The following table summarises maximum zone-centre phonon frequency without LO shift and volume per atom for 10 crystals that contain strontium. The values were computed in UPET 0.3.1 at the PET-OMat-S level.

| crystal | structure | max. phonon at Γ, no LO shift (cm⁻¹) | volume per atom (Å³) |
|---|---|---|---|
| SrCaHfAlO6 | F-43m | 800.30 | 12.4 |
| Sr2FeOsO6 | Fm-3m | 784.12 | 12.5 |
| Sr2GaAsN4 | P4mm | 766.77 | 14.6 |
| Sr2VAlO6 | P4/mmm | 682.64 | 11.4 |
| SrPd2O6 | P-31m | 586.02 | 14.3 |
| Sr2InSbS6 | Pmm2 | 371.30 | 27.2 |
| SrTi2Si2 | P-3m1 | 317.08 | 24.0 |
| Sr2CaMgCu4As4 | C2/m | 233.06 | 20.6 |
| Sr3BiP | P-6m2 | 226.42 | 43.4 |
| Sr2AgAuSb2 | P-6m2 | 153.13 | 29.1 |

Values of the maximum zone-centre phonon frequency without LO shift range from 153.13 cm⁻¹ for Sr2AgAuSb2 to 800.30 cm⁻¹ for SrCaHfAlO6. A higher maximum zone-centre phonon frequency without LO shift mostly goes with a smaller volume per atom. An exception is seen for Sr2FeOsO6 and Sr2VAlO6: Sr2FeOsO6 has the higher maximum zone-centre phonon frequency without LO shift of the two (784.12 cm⁻¹ against 682.64 cm⁻¹), yet its volume per atom is larger (12.5 Å³ against 11.4 Å³).